The following table gives calculated values for 11 crystals of space group P6_3/mmc. The formation energy, density and volume per atom were computed with r2SCAN, and all runs were performed with VASP.

\begin{tabular}{lrrr}
\hline
crystal & formation energy (eV/atom) & density (g/cm³) & volume per atom (Å³) \\
\hline
Cr3Pt & 0.227 & 11.620 & 12.542 \\
Nb2CrCo3 & -0.006 & 9.061 & 12.664 \\
CoPd3 & 0.016 & 11.044 & 14.216 \\
V3Pb & 0.159 & 9.289 & 16.090 \\
Zr2InN & -1.251 & 7.389 & 17.487 \\
YRu2 & -0.337 & 9.125 & 17.654 \\
MgScGe & -0.520 & 4.149 & 18.929 \\
InAg2 & -0.012 & 9.585 & 19.089 \\
InSiPb & 0.442 & 7.841 & 24.714 \\
SrZrSe3 & -1.714 & 4.941 & 27.942 \\
BaMg2 & -0.095 & 3.046 & 33.791 \\
\hline
\end{tabular}

Among all entries, the volume per atom is largest for BaMg2, with 33.791 Å³, and smallest for Cr3Pt, with 12.542 Å³. Where the density is higher, the volume per atom is usually smaller. One departure from the trend concerns InAg2 and Nb2CrCo3. With a density of 9.585 g/cm³, InAg2 lies above Nb2CrCo3 at 9.061 g/cm³, but its volume per atom, 19.089 Å³, is larger than that of Nb2CrCo3, 12.664 Å³. The atoms of InAg2 occupy more volume than those of Nb2CrCo3. They are, however, heavier on average (110 u against 69 u), and this accounts for the greater density of InAg2.